For 11 crystals of four elements, the net spin moment per atom and formation energy given here were computed with LDA, using SIESTA. Mean atomic masses are listed for reference. They follow from the formulas rather than from the calculations.

```
crystal,net moment per atom (μB),formation energy (eV/atom),mean atomic mass (u)
Fe3Co2Ni2W (Cmm2),0.9,-0.021,73.3
MnCu2SnS4 (I-42m),0.6,-0.474,53.6
Li2MnSnS4 (I-42m),0.6,-0.923,39.5
CaMn2AsP (P3m1),0.7,-0.561,51.2
InCuSnO4 (Imma),0.0,-1.454,51.6
VWMo2Te8 (P3m1),0.0,-0.181,120.6
Fe2CoNiB2 (Fmm2),0.5,-0.377,41.8
V2MnNiO7 (C2),0.6,-2.278,29.8
Cr2SiGeTe6 (R3),0.6,-0.042,97.0
Hf2NbFeO8 (Cmm2),0.4,-3.160,52.8
AlCoCuIr (P3m1),0.2,-0.090,85.4
```

Of the crystals in the table, Fe3Co2Ni2W has the highest formation energy, at -0.021 eV/atom, and Hf2NbFeO8 has the lowest, at -3.160 eV/atom. There is a broad tendency for the mean atomic mass to follow the formation energy, so that a higher formation energy mostly comes with a higher mean atomic mass. Among the crystals that break the pattern are Fe3Co2Ni2W and VWMo2Te8, where a higher formation energy for Fe3Co2Ni2W (-0.021 eV/atom against -0.181 eV/atom) goes with a lower mean atomic mass (73.3 u against 120.6 u). The same pattern is broken again by Li2MnSnS4 and Hf2NbFeO8. Here Li2MnSnS4 shows the higher formation energy (-0.923 eV/atom, while Hf2NbFeO8 has -3.160 eV/atom), and still the mean atomic mass of Li2MnSnS4, 39.5 u, is lower than the 52.8 u of Hf2NbFeO8. Separating out the 3 crystals that contain oxygen gives a mean formation energy of -2.297 eV/atom for that group and -0.334 eV/atom for the remainder.